Computed electron affinity, ionisation energy and minimum direct gap for films with (100) faces

Below are 8 films with (100) faces with their electron affinity, ionisation energy and minimum direct gap, each calculated with PBE using CP2K. All calculations start from structures relaxed with PBEsol.

\begin{tabular}{lrrrrr}
\hline
crystal & crystal structure & film & electron affinity (eV) & ionisation energy (eV) & minimum direct gap (eV) \\
\hline
AlBN2(100) & Pmn2\_1 & 12.7 Å & 2.2 & 5.09 & 2.9 \\
Rb2CdCl4(100) & I4/mmm & 13.0 Å & 3.0 & 6.26 & 3.4 \\
Zn2CdTe3(100) & I-4m2 & 11.0 Å & 3.5 & 5.09 & 1.6 \\
Ag2S(100) & Cmcm & 4.6 Å & 3.6 & 5.61 & 2.2 \\
TaBO4(100) & I4\_1/amd & 9.3 Å & 4.4 & 7.42 & 3.2 \\
ZrTiO4(100) & C2 & 9.7 Å & 4.6 & 7.57 & 3.0 \\
TiO2(100) & rutile & 6.9 Å & 5.7 & 7.77 & 2.1 \\
GeSnO4(100) & Cmmm & 9.7 Å & 7.5 & 7.97 & 0.5 \\
\hline
\end{tabular}

Taking only the 4 crystals that contain oxygen, the mean ionisation energy is 7.68 eV. The remaining crystals average 5.51 eV. As a rule, the electron affinity is larger where the ionisation energy is higher, with some exceptions. The trend does not hold for Rb2CdCl4(100) and Zn2CdTe3(100). With 6.26 eV against 5.09 eV, Rb2CdCl4(100) has the higher ionisation energy, and still its electron affinity, at 3.0 eV, is smaller than that of Zn2CdTe3(100), at 3.5 eV.